For 14 crystals that contain oxygen, the net spin moments per atom were calculated with r2SCAN using VASP 6.6.1. The values are given below. The crystal structures had been relaxed beforehand with PBE+U, a different method from the one used here. The column with the mean atomic mass is derived from the formula, not from the calculated results.

| crystal | mean atomic mass (u) | net moment per atom (μB) |
|---|---|---|
| Li6Fe5NiO12 (C2/m) | 23.8 | 1.08 |
| CrSbO3 (R3c) | 44.4 | 0.60 |
| MnBi2O6 (P4_2/mnm) | 63.2 | 0.29 |
| CrAsPO7 (P2_1) | 27.0 | 0.20 |
| Mn5Cr2SbO12 (C2/m) | 34.6 | 1.30 |
| Li2MnFeO4 (C2/c) | 23.6 | 0.12 |
| MnCr3Co2O8 (R-3m) | 32.6 | 0.50 |
| TiV2Mn2O8 (P2_1/c) | 29.8 | 0.00 |
| VNiCuO4 (Cmcm) | 33.9 | 0.00 |
| CsNaCoO2 (Cccm) | 49.4 | 0.00 |
| VCuPO4 (P2_1/c) | 29.9 | 0.00 |
| La3HfFe5O14 (P321) | 47.8 | 0.22 |
| VZnInO4 (P222_1) | 42.2 | 0.14 |
| Rb2VSi3O9 (P6_3/m) | 30.0 | 0.00 |

A pair with nearly identical mean atomic mass is Li6Fe5NiO12 and Li2MnFeO4, at 23.8 u and 23.6 u. Their values of net spin moment per atom, 1.08 μB and 0.12 μB, are quite different. In this set of crystals, mean atomic mass and net spin moment per atom do not appear to be related in any clear way.